The following table gives density and mean nearest-neighbour distance for 18 crystals that contain gallium. The values were obtained from PBE calculations performed with Quantum ESPRESSO. The values of mean atomic mass derive from the composition, not from the calculations.

| crystal | mean atomic mass (u) | density (g/cm³) | mean nearest-neighbour distance (Å) |
|---|---|---|---|
| V4Ga2PN (P-6m2) | 48.5 | 6.1 | 2.28 |
| VGaCu4Se8 (C2) | 71.9 | 5.2 | 2.35 |
| GaCuS2 (P3m1) | 49.3 | 4.2 | 2.27 |
| V3Ga3N8 (P-6) | 33.9 | 4.2 | 1.80 |
| Ga3BP4 (P-43m) | 43.0 | 3.9 | 2.18 |
| GaGeBiS4 (I-4m2) | 68.5 | 5.1 | 2.58 |
| GaAlP2 (Pmn2_1) | 39.7 | 3.2 | 2.38 |
| Ga3In5N8 (P-4) | 56.0 | 6.5 | 2.04 |
| LaAl2Ga2 (P-3m1) | 66.5 | 4.8 | 2.70 |
| YGaSb2 (P3m1) | 100.5 | 4.6 | 2.78 |
| ZnAlGaO4 (R3m) | 32.3 | 5.0 | 1.95 |
| Ga2Se3 (R-3c) | 75.3 | 5.6 | 2.56 |
| Al5Ga3N8 (P-4) | 28.5 | 4.3 | 1.92 |
| Al3GaSb2AsP (Pm) | 62.5 | 4.0 | 2.49 |
| ZnGaAgAs2 (P2/m) | 78.6 | 6.4 | 2.69 |
| Ga2SbAs (Pmc2_1) | 84.0 | 5.2 | 2.54 |
| GaW3C (Pm-3m) | 126.7 | 14.7 | 2.25 |
| Sc3GaTe5Se (Pm) | 92.2 | 5.0 | 2.75 |

The mean nearest-neighbour distance ranges from 1.80 Å for V3Ga3N8 to 2.78 Å for YGaSb2. Mean atomic mass and mean nearest-neighbour distance broadly go together in this set, with a higher mean atomic mass usually matched by a larger mean nearest-neighbour distance. GaW3C and LaAl2Ga2 run against this tendency. The mean atomic mass of GaW3C is higher (126.7 u against 66.5 u), yet its mean nearest-neighbour distance is smaller (2.25 Å against 2.70 Å). Ga3In5N8 and GaAlP2 also do not follow the trend. The mean atomic mass is higher for Ga3In5N8 (56.0 u) than for GaAlP2 (39.7 u), while the mean nearest-neighbour distance of Ga3In5N8 (2.04 Å) is smaller than that of GaAlP2 (2.38 Å).